# Fermi velocity and density of states near the Fermi level in crystals of space group R3m

I ran PBE calculations in GPAW on 6 crystals of space group R3m to get their Fermi velocity and density of states near the Fermi level. The table gives the results. I used structures relaxed with rev-vdW-DF2 as input for these calculations.

```
crystal	mean Fermi velocity (×10⁵ m/s)	DOS within 0.2 eV of the Fermi level (states/eV per atom)
GePbAs2	3.316	0.152
RuSnN2	2.599	0.410
CaRuN2	2.858	0.422
BaRuN2	2.638	0.559
CrPI	2.426	0.605
RuPbN2	2.347	0.613
```

Crystals with a higher density of states near the Fermi level mostly have a lower Fermi velocity, though not without exceptions. An exception I find is CaRuN2, whose density of states near the Fermi level (0.422 states/eV per atom) is higher than that of RuSnN2 (0.410 states/eV per atom) while its Fermi velocity (2.858 ×10⁵ m/s) is higher than that of RuSnN2 (2.599 ×10⁵ m/s). Of all entries, GePbAs2 comes out with the highest Fermi velocity (3.316 ×10⁵ m/s), while RuPbN2 has the lowest (2.347 ×10⁵ m/s).